**Values of minimum direct gaps for crystals of space group Pm**

The minimum direct gaps shown here for 10 crystals of space group Pm come from PBE0@PBE calculations run in GPAW. The crystal structures were relaxed with PBE before these calculations. No calculation is needed for the mean atomic mass, since the formula fixes it.

| crystal | mean atomic mass (u) | minimum direct gap (eV) |
|---|---|---|
| BeCd2HgTe4 | 118.1 | 2.0 |
| Mg2Al2GaInO8 | 29.7 | 5.0 |
| HfSi5N8 | 30.8 | 5.1 |
| MgCdGe2O4 | 43.2 | 3.9 |
| Pb8Te3Se3S2 | 146.3 | 2.0 |
| Ga3InN4 | 47.5 | 2.6 |
| TaNbO5 | 50.6 | 4.9 |
| Ga3InP4 | 56.0 | 2.4 |
| GeSn2N4 | 52.3 | 1.9 |
| ZnSn5Se5S | 90.5 | 2.2 |

There is a general tendency here: the mean atomic mass is mostly lower where the minimum direct gap is larger. Compare ZnSn5Se5S with GeSn2N4. Although the minimum direct gap of ZnSn5Se5S is larger (2.2 eV against 1.9 eV), its mean atomic mass is higher, at 90.5 u against 52.3 u. For the 3 crystals that contain oxygen, the mean minimum direct gap comes to 4.6 eV. The remaining crystals average 2.6 eV. At 5.1 eV, the minimum direct gap of HfSi5N8 is the largest minimum direct gap here. The smallest minimum direct gap is that of GeSn2N4, at 1.9 eV.